## Results for crystals that contain magnesium: formation energy, band gap, density and effective hole mass

Below are formation energy, band gap, density and effective hole mass for 10 crystals that contain magnesium. All numbers come from our own vdW-DF-cx calculations in SIESTA.

| crystal | structure | formation energy (eV/atom) | band gap (eV) | density (g/cm³) | hole mass (mₑ) |
|---|---|---|---|---|---|
| Mg2Zn3CdO6 | Cm | -1.882 | 1.2 | 4.897 | 0.73 |
| Mg3Zn2O5 | R-3m | -2.383 | 2.8 | 4.846 | 1.11 |
| Mg2GaCuTe4 | I-42m | -0.467 | 0.9 | 4.677 | 0.39 |
| Mg3Zn2Cd3S8 | C2/m | -1.134 | 0.8 | 4.529 | 0.54 |
| MgGeO2 | Cmc2_1 | -1.959 | 1.7 | 4.406 | 0.90 |
| Mg2ZnCdSe4 | Cm | -0.940 | 1.5 | 4.222 | 0.34 |
| MgSe | rock salt | -1.379 | 2.1 | 4.086 | 0.36 |
| MgGeAs2 | Pna2_1 | -0.243 | 0.6 | 3.990 | 0.15 |
| Mg5Zn3Se7S | R3m | -1.065 | 1.7 | 3.706 | 0.44 |
| MgGeP2 | Pna2_1 | -0.275 | 1.3 | 2.888 | 0.32 |

For the formation energy, MgGeAs2 leads the table with -0.243 eV/atom, and Mg3Zn2O5 comes last with -2.383 eV/atom. The effective hole mass and the formation energy tend to move in opposite directions: a larger effective hole mass usually comes with a lower formation energy. Mg5Zn3Se7S and MgSe do not fit the tendency. With the larger effective hole mass (0.44 mₑ against 0.36 mₑ), Mg5Zn3Se7S still has the higher formation energy (-1.065 eV/atom against -1.379 eV/atom). For the 3 entries that contain oxygen, the mean formation energy comes to -2.075 eV/atom. The other entries give -0.786 eV/atom.